**Calculated longitudinal speeds of sound for crystals of space group Cm that contain phosphorus**

Calculated values only: longitudinal speeds of sound of 11 crystals of space group Cm that contain phosphorus, obtained with UPET at the PET-OMAD-S level. No calculation lies behind the mean atomic mass. It is fixed by the composition in the formula.

| crystal | longitudinal speed of sound (km/s) | mean atomic mass (u) |
|---|---|---|
| In5Bi2AsP2 | 3.4 | 112.9 |
| Ga3In3Sb2AsP3 | 4.3 | 80.4 |
| Cd2Sn2AsP3 | 4.3 | 78.8 |
| Ga3SbAsP | 4.7 | 72.8 |
| AlGaIn3As3P2 | 4.6 | 72.8 |
| Al2GaSb2P | 4.8 | 66.4 |
| Al2GaIn3As3P3 | 4.9 | 65.5 |
| Ca2As5P | 4.3 | 60.7 |
| GaIn4BP6 | 5.2 | 60.5 |
| Al2InSbP2 | 5.2 | 58.7 |
| Al5GaInAs6P | 5.3 | 57.1 |

Of all entries, Al5GaInAs6P has the highest longitudinal speed of sound (5.3 km/s) and In5Bi2AsP2 the lowest (3.4 km/s). Sorting by longitudinal speed of sound puts the crystals roughly, but not strictly, in order of falling mean atomic mass.

Compare Ga3SbAsP with Ca2As5P. The longitudinal speed of sound of Ga3SbAsP is 4.7 km/s, that of Ca2As5P 4.3 km/s, and yet the mean atomic mass of Ga3SbAsP (72.8 u) is higher than that of Ca2As5P (60.7 u). Averaged over the 5 crystals that contain aluminium, the longitudinal speed of sound is 5.0 km/s, against 4.4 km/s for the rest.

These calculations say nothing about whether every crystal here can be made. Several may exist only on paper.